# Table of effective hole mass and maximum zone-centre phonon frequency without LO shift for crystals that contain oxygen

Here I have collected effective hole mass and maximum zone-centre phonon frequency without LO shift for 10 crystals that contain oxygen. All values were calculated with PBE, using VASP 6.6.1. Some of these crystals exist only on paper, and calculations of this kind cannot show whether all of them can be made.

| crystal | structure | hole mass (mₑ) | max. phonon at Γ, no LO shift (cm⁻¹) |
|---|---|---|---|
| TiSi2O6 | C2 | 2.622 | 1093.60 |
| ScTiTaO6 | P4_2nm | 2.357 | 805.01 |
| TiO2 | Pnma | 1.979 | 981.63 |
| NbAlO4 | Cmmm | 1.713 | 799.44 |
| SrYGaO4 | I4mm | 1.587 | 674.94 |
| GeO2 | rutile | 1.339 | 786.08 |
| TiCd2O4 | Pbam | 1.187 | 626.09 |
| Lu2O3 | P-3m1 | 0.764 | 522.28 |
| SrTiAl2O6 | P4/mmm | 0.627 | 868.10 |
| LaCuTeO | P4/nmm | 0.447 | 391.41 |

Of all entries, TiSi2O6 shows the largest effective hole mass (2.622 mₑ) and LaCuTeO the smallest (0.447 mₑ). In most pairs of crystals, the one with the larger effective hole mass also has the higher maximum zone-centre phonon frequency without LO shift. SrYGaO4 and SrTiAl2O6 go against this tendency. SrYGaO4 has the larger effective hole mass (1.587 mₑ against 0.627 mₑ), yet its maximum zone-centre phonon frequency without LO shift is lower (674.94 cm⁻¹ against 868.10 cm⁻¹).